Crystals that contain mercury compared by mean nearest-neighbour distance, elastic constant C12 and minimum optical phonon frequency

Here we compare 15 crystals that contain mercury by their mean nearest-neighbour distance, elastic constant C12 and minimum optical phonon frequency. The values are not measured but calculated, with Stillinger-Weber in LAMMPS 22 Jul 2025.

| crystal | structure | mean nearest-neighbour distance (Å) | C12 (GPa) | min. optical phonon at Γ (cm⁻¹) |
|---|---|---|---|---|
| Cd2HgTe3 | I-4m2 | 2.801 | 25.6 | 52 |
| HgCdTe2 | P3m1 | 2.799 | 31.9 | 45 |
| Hg4Te3Se | P3m1 | 2.733 | 35.4 | 26 |
| Cd2Hg3Te2Se3 | R3m | 2.670 | 34.4 | 27 |
| Cd4Hg2TeSe5 | P3m1 | 2.636 | 33.7 | 27 |
| Cd2Hg5Se7 | R3m | 2.628 | 37.5 | 21 |
| Hg6TeSe4S | P3m1 | 2.624 | 39.1 | 21 |
| CdHg5Te3S3 | P3m1 | 2.615 | 40.2 | 21 |
| Hg6TeS5 | P31m | 2.555 | 50.3 | 51 |
| Cd4HgS5 | I-4 | 2.528 | 37.6 | 101 |
| Zn5HgTeSe5 | P3m1 | 2.483 | 57.4 | 30 |
| Zn3HgSe4 | P-4m2 | 2.482 | 37.5 | 52 |
| Zn7HgTe2S6 | P3m1 | 2.400 | 90.2 | 27 |
| Zn5Hg3S8 | P3m1 | 2.371 | 67.7 | 24 |
| Zn4HgS5 | I-4m2 | 2.366 | 55.3 | 45 |

By and large, the elastic constant C12 falls as the mean nearest-neighbour distance rises in this table, so that a larger mean nearest-neighbour distance usually means a lower elastic constant C12. Compare CdHg5Te3S3 with Zn3HgSe4. The mean nearest-neighbour distance of CdHg5Te3S3 is 2.615 Å, that of Zn3HgSe4 2.482 Å, and yet the elastic constant C12 of CdHg5Te3S3 (40.2 GPa) is higher than that of Zn3HgSe4 (37.5 GPa).

Likewise, Hg4Te3Se and Cd4Hg2TeSe5 do not follow the pattern. The mean nearest-neighbour distance of Hg4Te3Se is larger than that of Cd4Hg2TeSe5 (2.733 Å and 2.636 Å respectively), whereas its elastic constant C12 is higher (35.4 GPa against 33.7 GPa). The largest mean nearest-neighbour distance in the table belongs to Cd2HgTe3, at 2.801 Å, and the smallest to Zn4HgS5, at 2.366 Å.